### Calculation of mean nearest-neighbour distance and formation energy for crystals of space group I-4m2 that contain germanium

The mean nearest-neighbour distance and formation energy of 13 crystals of space group I-4m2 that contain germanium were obtained from PET-OMAD-S calculations performed with UPET and are collected in the table. The mean atomic mass was determined from the formula of each crystal, not from the calculations.

| crystal | mean nearest-neighbour distance (Å) | formation energy (eV/atom) | mean atomic mass (u) |
|---|---|---|---|
| InGeBiTe4 | 2.9640 | −0.075 | 130 |
| InGeSbTe4 | 2.9451 | −0.060 | 117 |
| In2GeTe4 | 2.8728 | −0.118 | 116 |
| GeBiSbSe4 | 2.7985 | −0.201 | 103 |
| BaMgAgGe2 | 2.7952 | −0.455 | 83 |
| InGeSbSe4 | 2.6901 | −0.243 | 89 |
| GaGe | 2.6484 | 0.090 | 71 |
| InGeSbS4 | 2.6408 | −0.299 | 62 |
| Si2GeSn3 | 2.5616 | 0.117 | 81 |
| PtGe | 2.5483 | −0.100 | 134 |
| Sc2GeS4 | 2.5366 | −1.420 | 42 |
| Si2Ge3Sn | 2.4500 | 0.053 | 65 |
| Ga2GeS4 | 2.3601 | −0.403 | 49 |

Crystals with a higher mean atomic mass tend to have a larger mean nearest-neighbour distance as well. PtGe goes against this: its mean atomic mass is higher than that of BaMgAgGe2 (134 u against 83 u), yet its mean nearest-neighbour distance is smaller (2.5483 Å against 2.7952 Å).